## Computed band gap and bulk modulus for crystals that contain yttrium

Using the unnamed code at the PBEsol level, I obtained the band gap and bulk modulus of 19 crystals that contain yttrium, as listed below.

```
crystal        structure  band gap (eV)  bulk modulus (GPa)
Y2S3               P-3m1            1.6                  73
LaYSiGeO7             P1            4.3                 117
YC2               I4/mmm            0.0                 124
RbY2CuS4            Cmcm            0.9                  59
YAg2P2            I4/mmm            0.0                 106
Y2InN3             P-3m1            1.2                 172
YScInN3             I4mm            0.6                 178
YMg                P-6m2            0.0                  36
YPt2Ge2           P4/nmm            0.0                 144
YIn2Cu3O6           C2/m            1.1                 130
Y3ScAl4In4N12       P3m1            1.5                 194
LaYGe2O7              C2            3.9                 112
Lu3YNi4Sb4         P-43m            0.2                 106
YSc3O6            Pmn2_1            2.4                 149
SrY2CoO5            Immm            0.0                 146
CsY2CuS4            Cmcm            0.9                  59
Y6O                P-31m            0.0                  54
YSc2N3            I4/mmm            0.0                 191
ThYNi4B4C2          Cmmm            0.0                 206
```

In this table ThYNi4B4C2 has the highest bulk modulus, 206 GPa, and YMg the lowest, 36 GPa. No clear tendency links the band gap to the bulk modulus among these crystals. Averaged over the 4 crystals that contain nitrogen, the bulk modulus is 184 GPa. The remaining crystals average 108 GPa.